Here we collect the density, formation energy and mean nearest-neighbour distance of 11 crystals that contain mercury. The values come from calculations with SevenNet-0, run in SevenNet. The mean atomic mass is not a calculated result. It follows from the formula.

```
crystal	density (g/cm³)	formation energy (eV/atom)	mean nearest-neighbour distance (Å)	mean atomic mass (u)
HgPb2Te2Se (P3m1)	6.35	-0.316	2.94	158.19
Zr3Hg (Pm-3n)	8.90	-0.129	2.89	118.57
Cs2HgPdI3Cl3 (Fmm2)	4.47	-1.081	2.77	105.99
Hg2TeS (Cm)	7.30	-0.135	2.66	140.21
Ba2CrHgS4 (P4/mmm)	4.59	-1.266	2.57	81.94
Cu2HgGeS4 (I-42m)	5.36	-0.293	2.33	66.07
AgHgO (P4/mmm)	9.80	0.016	2.28	108.15
AgHg2N (P4/mmm)	8.59	0.880	2.27	130.76
ZnHgF4 (I4_1/amd)	7.47	-1.728	2.26	56.99
Ag2HgSiTeSe2O (Cm)	6.01	-0.451	2.23	93.24
ScGaHgO4 (R3m)	6.92	-1.968	2.04	54.18
```

The mean nearest-neighbour distance and the mean atomic mass tend to rise together. A larger mean nearest-neighbour distance usually goes with a higher mean atomic mass. Cs2HgPdI3Cl3 and AgHg2N go against this trend. Cs2HgPdI3Cl3 has the larger mean nearest-neighbour distance of the two, 2.77 Å against 2.27 Å. Yet its mean atomic mass is lower: 105.99 u against 130.76 u.

The mean nearest-neighbour distance ranges from 2.04 Å for ScGaHgO4 to 2.94 Å for HgPb2Te2Se. AgHgO and ZnHgF4 have nearly the same mean nearest-neighbour distance, 2.28 Å and 2.26 Å. Their mean atomic mass differs clearly: 108.15 u against 56.99 u.